## Maximum gap near the Fermi level, outward shift of the neighbours and maximum shift of a host atom for a set of oxygen vacancies in crystals that contain oxygen

Below are maximum gap near the Fermi level, outward shift of the neighbours and maximum shift of a host atom of 11 oxygen vacancies in crystals that contain oxygen. They come from PBEsol calculations run in GPAW 26.7.0.

```
crystal    crystal structure                                                     defect  max. gap near the Fermi level (eV)  mean outward shift of neighbours (Å)  max. shift of a host atom (Å)
SiGeO4                  P2_1                  O vacancy (site 2 of 4), cell of 23 atoms                                 3.9                                 −0.28                            0.4
SiO2                      P1                  O vacancy (site 6 of 8), cell of 23 atoms                                 5.2                                 −0.19                            0.3
ScNb2InO8                 P2  O vacancy (next to 1 In, 1 Nb and 1 Sc), cell of 23 atoms                                 1.9                                 −0.15                            1.0
Ge3SnO8                 Cmmm                  O vacancy (site 2 of 3), cell of 23 atoms                                 1.4                                 −0.08                            0.3
Al4Bi2O9                Pbam                  O vacancy (site 3 of 4), cell of 29 atoms                                 1.5                                 −0.05                            0.4
MgZn2O3                 C2/m                  O vacancy (site 2 of 4), cell of 23 atoms                                 1.2                                 −0.05                            0.3
GeO2                P4_2/mnm                                O vacancy, cell of 23 atoms                                 1.3                                 −0.05                            0.1
MgSiAs2O8               Amm2                  O vacancy (site 3 of 4), cell of 23 atoms                                 2.2                                 −0.05                            0.6
Mg2SiGeO6                 R3                  O vacancy (site 2 of 2), cell of 39 atoms                                 2.9                                 −0.02                            0.2
ZrTiO4                Pmc2_1        O vacancy (next to 2 Ti and 1 Zr), cell of 23 atoms                                 3.1                                  0.04                            0.2
La2O3                  P-3m1                  O vacancy (4-fold site), cell of 29 atoms                                 3.1                                  0.07                            0.1
```

The maximum gap near the Fermi level ranges from 1.2 eV for the O vacancy in MgZn2O3 to 5.2 eV for the O vacancy in SiO2. Between the outward shift of the neighbours and the maximum gap near the Fermi level, this table shows no clear connection. Averaged over the 4 crystals that contain silicon, the maximum gap near the Fermi level is 3.5 eV. The remaining crystals give 1.9 eV.